**Calculated formation energy, volume per atom and density of crystals that contain silicon**

We calculated the formation energy, volume per atom and density of 13 crystals that contain silicon with PBEsol, using VASP 6.6.1, and collect the results in the table below. The mean atomic mass is included for reference and is fixed by the formula, independent of the calculations.

```json
[
  {"crystal": "ZrSiO4", "structure": "P-4m2", "formation energy (eV/atom)": -2.701, "volume per atom (Å³)": 10.013, "density (g/cm³)": 5.1, "mean atomic mass (u)": 30.55},
  {"crystal": "Ti2SiN4", "structure": "Cc", "formation energy (eV/atom)": -1.248, "volume per atom (Å³)": 10.935, "density (g/cm³)": 3.9, "mean atomic mass (u)": 25.69},
  {"crystal": "ZrHfSi2S8", "structure": "P422", "formation energy (eV/atom)": -0.986, "volume per atom (Å³)": 17.937, "density (g/cm³)": 4.5, "mean atomic mass (u)": 48.53},
  {"crystal": "Nb2NiPtSi2", "structure": "P2_1/m", "formation energy (eV/atom)": -0.841, "volume per atom (Å³)": 14.082, "density (g/cm³)": 9.7, "mean atomic mass (u)": 82.63},
  {"crystal": "Ti2TaNbSi8", "structure": "Pm", "formation energy (eV/atom)": -0.553, "volume per atom (Å³)": 14.291, "density (g/cm³)": 5.8, "mean atomic mass (u)": 49.52},
  {"crystal": "CoNiSiS4", "structure": "Cm", "formation energy (eV/atom)": -0.534, "volume per atom (Å³)": 15.466, "density (g/cm³)": 4.2, "mean atomic mass (u)": 39.14},
  {"crystal": "MoSiGe", "structure": "Pnma", "formation energy (eV/atom)": -0.360, "volume per atom (Å³)": 14.739, "density (g/cm³)": 7.4, "mean atomic mass (u)": 65.55},
  {"crystal": "MnCdCu4Si2Se8", "structure": "Pm", "formation energy (eV/atom)": -0.328, "volume per atom (Å³)": 21.532, "density (g/cm³)": 5.3, "mean atomic mass (u)": 69.34},
  {"crystal": "Si12GeSnC10", "structure": "Amm2", "formation energy (eV/atom)": 0.007, "volume per atom (Å³)": 11.813, "density (g/cm³)": 3.8, "mean atomic mass (u)": 27.02},
  {"crystal": "Si3Ge13", "structure": "P3m1", "formation energy (eV/atom)": 0.015, "volume per atom (Å³)": 22.177, "density (g/cm³)": 4.8, "mean atomic mass (u)": 64.28},
  {"crystal": "Nb3Si4Ge2C5", "structure": "Cm", "formation energy (eV/atom)": 0.019, "volume per atom (Å³)": 12.301, "density (g/cm³)": 5.8, "mean atomic mass (u)": 42.60},
  {"crystal": "Si2Ge7Sn3", "structure": "Cm", "formation energy (eV/atom)": 0.084, "volume per atom (Å³)": 24.923, "density (g/cm³)": 5.1, "mean atomic mass (u)": 76.73},
  {"crystal": "Zr2SiC3", "structure": "Cm", "formation energy (eV/atom)": 0.226, "volume per atom (Å³)": 12.041, "density (g/cm³)": 5.7, "mean atomic mass (u)": 41.09}
]
```

Of all entries, the volume per atom is largest for Si2Ge7Sn3, at 24.923 Å³, and smallest for ZrSiO4, at 10.013 Å³. A higher mean atomic mass is, for most of the crystals, accompanied by a larger volume per atom.

For Nb2NiPtSi2 and ZrHfSi2S8 the trend is reversed: Nb2NiPtSi2 has the higher mean atomic mass of the two (82.63 u against 48.53 u), while its volume per atom is smaller (14.082 Å³ against 17.937 Å³). MoSiGe and Si3Ge13 have nearly the same mean atomic mass (65.55 u and 64.28 u) but clearly different values of the volume per atom (14.739 Å³ and 22.177 Å³). For the 3 crystals that contain carbon, we obtain a mean volume per atom of 12.052 Å³, while the rest average 16.610 Å³.